Calculated degree of spin polarisation near the Fermi level and minimum optical phonon frequency of crystals that contain iron

For 6 crystals that contain iron, the degree of spin polarisation near the Fermi level and minimum optical phonon frequency were calculated in GPAW 26.7.0 at the PBEsol level and are listed below.

| crystal | structure | degree of spin polarisation (%) | min. optical phonon at Γ (cm⁻¹) |
|---|---|---|---|
| RbZrFeAs2 | I-4m2 | 94.3 | 64.5 |
| FeAu3 | Cu3Au type | 81.0 | 74.8 |
| FePd | R-3m | 67.0 | 120.7 |
| Fe2CoRh | P4/mmm | 63.6 | 164.9 |
| Fe3Pt | P4/mmm | 58.3 | 139.5 |
| InFe3 | Cu3Au type | 51.7 | 142.3 |

Of all entries, RbZrFeAs2 has the highest degree of spin polarisation near the Fermi level at 94.3 %, while InFe3 has the lowest at 51.7 %. Degree of spin polarisation near the Fermi level and minimum optical phonon frequency tend to move in opposite directions here, with some exceptions. One exception: Fe2CoRh has the higher degree of spin polarisation near the Fermi level (63.6 % against 58.3 % for Fe3Pt), yet its minimum optical phonon frequency (164.9 cm⁻¹) is higher than that of Fe3Pt (139.5 cm⁻¹).